We start from a table of 6 crystals of space group Cm. The columns give the effective hole masses, which were obtained from r2SCAN+rVV10 calculations run in VASP 6.6.1. The atomic positions and cell shapes were taken from a relaxation with rev-vdW-DF2. Unlike the other columns, the mean atomic mass was not calculated with the method above but worked out from the formula.

| crystal | mean atomic mass (u) | hole mass (mₑ) |
|---|---|---|
| Ge2Bi3SbTe8 | 137 | 0.4 |
| Mg3GeO4 | 26 | 2.2 |
| BaSn3O4 | 70 | 1.2 |
| W2SeS3 | 90 | 0.7 |
| Ge2BiSb3Te8 | 124 | 0.3 |
| GeBiSbTe4 | 131 | 0.3 |

Splitting the table helps here. The 3 crystals that contain tellurium average 0.3 mₑ in effective hole mass, while the rest average 1.4 mₑ. Now compare effective hole mass with mean atomic mass. On the whole, the crystals with a larger effective hole mass are the ones whose mean atomic mass is lower. An exception appears with Ge2Bi3SbTe8 and Ge2BiSb3Te8. Although Ge2Bi3SbTe8 has the larger effective hole mass (0.4 mₑ against 0.3 mₑ), its mean atomic mass of 137 u is higher than the 124 u of Ge2BiSb3Te8.